This table gives calculated Poisson's ratio and minimum optical phonon frequency for 12 crystals of three elements. The method is PET-OMat-S, and the calculations were done in UPET 0.3.1.

```
crystal,structure,Poisson's ratio,min. optical phonon at Γ (cm⁻¹)
VAlO3,cubic perovskite,0.296,-274.96
Si3Pb3N8,P-6,0.278,-156.49
La2MoO6,P-31m,0.367,-121.12
RbTl6Au4,P-6m2,0.412,16.86
In6Sb5N,P-4m2,0.308,24.94
TlSbTe2,R-3m,0.299,32.92
CaTiCo10,P6/mmm,0.397,35.07
Ti2Al5Pt,P2,0.358,68.94
TaNbMo2,Cmmm,0.374,84.21
HfNbO4,P2_12_12,0.350,97.12
HfWO4,Pc,0.295,104.02
Ti2ZnSi,Pmmm,0.339,121.22
```

Between the minimum optical phonon frequency and the Poisson's ratio, this table shows no clear connection. The table lists phonon frequencies. Any negative entry marks an imaginary frequency, and so a structure that is not stable in this form.